**Calculated outward shift of the neighbours and maximum shift of a host atom for point defects in crystals that contain tin**

Calculated values of the outward shift of the neighbours and maximum shift of a host atom are reported for 18 point defects in crystals that contain tin. All calculations were performed with VASP at the PBE+D3(BJ) level.

| crystal | crystal structure | defect | mean outward shift of neighbours (Å) | max. shift of a host atom (Å) |
|---|---|---|---|---|
| SnO | P4/nmm | O vacancy, +0.5% biaxial strain in the (001) plane, cell of 31 atoms | -0.04 | 0.042 |
| ZrSnTe4 | P2/m | Te-on-Sn antisite, cell of 24 atoms | 0.00 | 0.046 |
| HfSnSeS3 | P3m1 | S vacancy (site 2 of 3), cell of 23 atoms | 0.06 | 0.065 |
| GeSnSe4 | P2/m | Se-on-Ge antisite, +1.5% biaxial strain in the (100) plane, cell of 24 atoms | 0.07 | 0.082 |
| NbSnSe2S2 | P3m1 | S-on-Sn antisite, cell of 24 atoms | -0.09 | 0.112 |
| GeSnSe3S | P3m1 | Se vacancy (site 3 of 3), cell of 23 atoms | 0.14 | 0.143 |
| TaSnSe4 | P-3m1 | Sn-on-Se antisite (next to 3 Ta), cell of 24 atoms | 0.07 | 0.148 |
| SnSeS | P2_1/m | S-on-Sn antisite, cell of 24 atoms | -0.10 | 0.181 |
| TiSn3S8 | Pm | S-on-Sn antisite (site 3 of 3), cell of 24 atoms | -0.06 | 0.318 |
| PtSnSe2S2 | P2/m | Sn vacancy, cell of 23 atoms | -0.01 | 0.380 |
| Ti3SnS8 | P-3m1 | Sn-on-S antisite (next to 3 Ti), cell of 36 atoms | 0.39 | 0.394 |
| Hf2Sn2Se5S3 | Pm | S vacancy (site 3 of 3), cell of 23 atoms | 0.07 | 0.474 |
| ZrSnSe4 | P-3m1 | Se vacancy (site 1 of 4), cell of 35 atoms | 0.06 | 0.567 |
| Sn4SeS7 | Pm | Sn-on-S antisite (site 5 of 7), cell of 24 atoms | 0.05 | 0.602 |
| Sn2SeS3 | P3m1 | S vacancy (site 2 of 6), cell of 35 atoms | 0.05 | 0.672 |
| TiSn2S6 | P-3m1 | Ti vacancy, cell of 35 atoms | -0.07 | 0.693 |
| Ti2Sn2TeS7 | Pm | S vacancy (site 7 of 7), cell of 23 atoms | -0.04 | 0.776 |
| Sn2TeSeS2 | P3m1 | Sn vacancy (next to 3 S and 3 Se), cell of 23 atoms | -0.06 | 1.420 |

No clear relation between outward shift of the neighbours and maximum shift of a host atom is apparent in this set. When the crystals are divided according to whether they contain tellurium, mean maximum shifts of a host atom of 0.747 Å (for the 3 that do) and 0.325 Å (for the others) are obtained.